VASP 6.6.1 calculations with PBE+D3(BJ) give the ionisation energy, interlayer binding energy and electron affinity listed here for 11 sheets that contain selenium.

| crystal | form | ionisation energy (eV) | binding energy of the two layers (J/m²) | electron affinity (eV) |
|---|---|---|---|---|
| TiSe2 | parallel, Se over Se | 5.9 | 0.354 | 5.653 |
| HfSe2 | turned 180°, Se over Hf | 6.1 | 0.381 | 5.560 |
| Bi2Se3 | turned 180°, Se over Se | 5.7 | 0.216 | 4.998 |
| Bi2TeSe2 | turned 180°, Se over Te | 5.5 | 0.382 | 4.727 |
| BiSbTeSe2 | turned 180°, Se over Sb | 5.3 | 0.388 | 4.684 |
| InSe | turned 180°, Se over In | 5.7 | 0.288 | 4.597 |
| Bi2Te2Se | parallel, Te over Se | 5.1 | 0.425 | 4.567 |
| PtSe2 | turned 180°, Se over Se | 5.3 | 0.277 | 4.477 |
| GaSe | parallel, Se over Se | 5.6 | 0.196 | 3.915 |
| MoSe2 | turned 180°, Se over a hollow | 5.1 | 0.486 | 3.891 |
| WSe2 | parallel, Se over Se | 5.0 | 0.372 | 3.595 |

The highest ionisation energy belongs to HfSe2 (6.1 eV), the lowest to WSe2 (5.0 eV). The ionisation energy and the electron affinity tend to rise together: a higher ionisation energy mostly comes with a larger electron affinity. The trend fails for GaSe against BiSbTeSe2. Ionisation energy: 5.6 eV and 5.3 eV. Electron affinity: 3.915 eV and 4.684 eV. So GaSe has the higher ionisation energy, yet its electron affinity is smaller.